For 18 films with (11-20) faces, the table gives the work function, mean nearest-neighbour distance and density of states near the Fermi level as r2SCAN calculations in the unnamed plane-wave code yield them.

```
crystal,crystal structure,film,work function (eV),mean nearest-neighbour distance (Å),DOS within 0.2 eV of the Fermi level (states/eV per atom)
Zr3VW2C6(11-20),–,"9 Å, V at the surface",3.39,2.116,0.26
ThAg2(11-20),P6/mmm,12.0 Å,3.72,2.950,0.91
SrAlGe(11-20),–,"11 Å, Al at the surface",3.74,2.759,0.39
HfMoN2(11-20),P-6m2,5.9 Å,3.88,2.063,0.80
TaWC(11-20),P3m1,7.7 Å,3.92,2.096,0.66
NbS(11-20),NiAs type,6.5 Å,3.92,2.424,0.66
ThAl2(11-20),P6/mmm,11.0 Å,4.10,2.797,0.58
TaNbC2(11-20),P-6m2,7.3 Å,4.12,2.080,0.45
MoN(11-20),P6_3/mmc,5.7 Å,4.19,2.074,0.50
AgSnBi(11-20),R-3m,4.5 Å,4.35,2.831,0.51
RuMo(11-20),WC type,5.5 Å,4.37,2.567,1.03
Al3Ga3Cu3Ir(11-20),–,"8 Å, Ga at the surface",4.75,2.452,0.25
Nb2Mo5B14(11-20),–,"11 Å, Nb at the surface",4.75,1.942,0.41
Si3C(11-20),R3m,16.5 Å,4.76,2.002,0.18
ScCu2N2Cl(11-20),P-6m2,9.5 Å,4.77,2.029,0.75
GaInP2(11-20),R-3m,5.6 Å,4.84,2.538,0.66
MoB2(11-20),P6/mmm,7.5 Å,5.25,1.938,0.64
RuO3(11-20),P6_322,9.4 Å,6.79,1.807,0.47
```

Across the table, the mean nearest-neighbour distance and the density of states near the Fermi level appear unrelated. Of all entries, RuMo(11-20) shows the highest density of states near the Fermi level (1.03 states/eV per atom), while Si3C(11-20) shows the lowest (0.18 states/eV per atom). The mean nearest-neighbour distance hardly separates Si3C(11-20) from ScCu2N2Cl(11-20), at 2.002 Å and 2.029 Å, while the density of states near the Fermi level does, at 0.18 states/eV per atom and 0.75 states/eV per atom. The 4 crystals that contain carbon have a mean density of states near the Fermi level of 0.39 states/eV per atom, the others one of 0.61 states/eV per atom.